Substitution energy and change in volume per atom of point defects in crystals that contain magnesium: calculated values

The following table presents the substitution energy and change in volume per atom of 9 point defects in crystals that contain magnesium, as calculated with r2SCAN using the unnamed code.

```
crystal     crystal structure                                                                defect  substitution energy (eV)  change in volume (%)
Mg3ZnO4                  P2/m                                            Al-doped, cell of 32 atoms                     -0.70                  1.02
LiMg7                   P-6m2  Cd-doped, +0.5% biaxial strain in the (0001) plane, cell of 24 atoms                     -0.21                 -0.44
MgZn5Te3S3                 Pm                                            Li-doped, cell of 24 atoms                     -0.18                 -0.78
Mg6GaSb                  Pmm2                                            Si-doped, cell of 32 atoms                      0.70                 -1.95
Mg2Pt                  I4/mcm                                            Tl-doped, cell of 24 atoms                      0.95                  0.85
MgPbTeSe                  R3m                                            Bi-doped, cell of 28 atoms                      1.59                  0.10
MgPt5P                 P4/mmm                                            Pb-doped, cell of 28 atoms                      2.30                  1.88
MgTe                      R3m                                            Bi-doped, cell of 42 atoms                      2.88                  0.61
MgS                    P6_3mc                                            Cu-doped, cell of 32 atoms                      3.67                 -1.22
```

No evident connection between the substitution energy and the change in volume per atom can be discerned in these data. Among the crystals in the table, Pb-doped MgPt5P has the largest change in volume per atom, at 1.88 %, and Si-doped Mg6GaSb has the smallest change in volume per atom, at -1.95 %.

The defects are treated as neutral, and their energies refer to the exchange of atoms with the pure elements.